# Computed band gap, formation energy and volume per atom of selected crystals of four elements

The following table summarises band gap, formation energy and volume per atom for 12 crystals of four elements. The values were computed in Quantum ESPRESSO at the vdW-DF3-opt2 level.

| crystal | band gap (eV) | formation energy (eV/atom) | volume per atom (Å³) |
|---|---|---|---|
| CdAu2SnS4 (I-42m) | 0.000 | −0.265 | 24.3 |
| Ga2In4As3N3 (P3m1) | 0.000 | 0.033 | 20.1 |
| TiTaNb2C4 (P3m1) | 0.000 | −0.232 | 12.6 |
| AlGaPN (P3m1) | 0.000 | −0.443 | 15.7 |
| CdCu2SnS4 (I-42m) | 0.000 | −0.502 | 21.2 |
| Ga2In4As3P3 (P3m1) | 0.000 | −0.213 | 25.6 |
| BeAg2PbS4 (I-42m) | 0.000 | −0.397 | 21.7 |
| BeAg2SnS4 (I-42m) | 0.220 | −0.502 | 20.9 |
| BeAg2GeS4 (I-42m) | 0.580 | −0.483 | 19.5 |
| Al3Ga2InP6 (P3m1) | 1.005 | −0.466 | 21.4 |
| Al2GaAg3S6 (P31m) | 1.265 | −0.713 | 18.5 |
| LiInSeS (I2_12_12_1) | 1.764 | −0.955 | 24.3 |

Of the crystals listed, Ga2In4As3P3 has the largest volume per atom, at 25.6 Å³, and TiTaNb2C4 the smallest, at 12.6 Å³. No clear relation between the formation energy and the volume per atom is found in this table. The series BeAg2GeS4 19.5 Å³, BeAg2SnS4 20.9 Å³, BeAg2PbS4 21.7 Å³, in which one element is exchanged down its group, shows the volume per atom rising at each step.